### Computed substitution energy, change in volume per atom and distance to the site's neighbours, indium-doped crystals

The table lists the substitution energy, change in volume per atom and distance to the site's neighbours of 11 indium-doped crystals, calculated with SevenNet-0+D3(BJ) in SevenNet.

| crystal | crystal structure | defect | substitution energy (eV) | change in volume (%) | mean distance to neighbours (Å) |
|---|---|---|---|---|---|
| Y2AlGaO6 | R3 | In-doped, cell of 40 atoms | 4.65 | -0.7 | 2.24 |
| SiC | I-4m2 | In-doped, +0.5% biaxial strain in the (001) plane, cell of 32 atoms | 3.52 | 2.5 | 2.13 |
| SiGe4Sn | P3m1 | In-doped, cell of 36 atoms | 0.37 | 1.4 | 2.60 |
| ScNbSi2O8 | I-4m2 | In-doped, cell of 36 atoms | 6.89 | 4.9 | 1.97 |
| SrF2 | fluorite | In-doped, cell of 24 atoms | 5.55 | -1.0 | 2.52 |
| Si3Ge3N8 | Cc | In-doped, cell of 28 atoms | 2.83 | 4.1 | 2.07 |
| TiO2 | I4_1/amd | In-doped, +2.4% biaxial strain in the (001) plane, cell of 24 atoms | 5.21 | 4.5 | 2.03 |
| MoSe2 | P6_3/mmc | In-doped, cell of 24 atoms | 2.80 | 2.4 | 2.66 |
| TiSnS4 | P3m1 | In-doped, cell of 24 atoms | 0.29 | 0.4 | 2.59 |
| Zn2HgSn3P6 | P-4m2 | In-doped, cell of 24 atoms | 0.31 | 0.2 | 2.55 |
| MgZnO2 | P-4m2 | In-doped, cell of 32 atoms | 0.74 | 2.9 | 2.12 |

As a tendency, the change in volume per atom is smaller where the distance to the site's neighbours is larger. The tendency does not hold for In-doped MoSe2 against In-doped Y2AlGaO6. With a distance to the site's neighbours of 2.66 Å against 2.24 Å, In-doped MoSe2 still has a change in volume per atom of 2.4 %, which is larger than the -0.7 % of In-doped Y2AlGaO6. Another exception follows from In-doped SiGe4Sn and In-doped SrF2. Although In-doped SiGe4Sn has a larger distance to the site's neighbours (2.60 Å, against 2.52 Å for In-doped SrF2), its change in volume per atom is larger: 1.4 % against -1.0 %.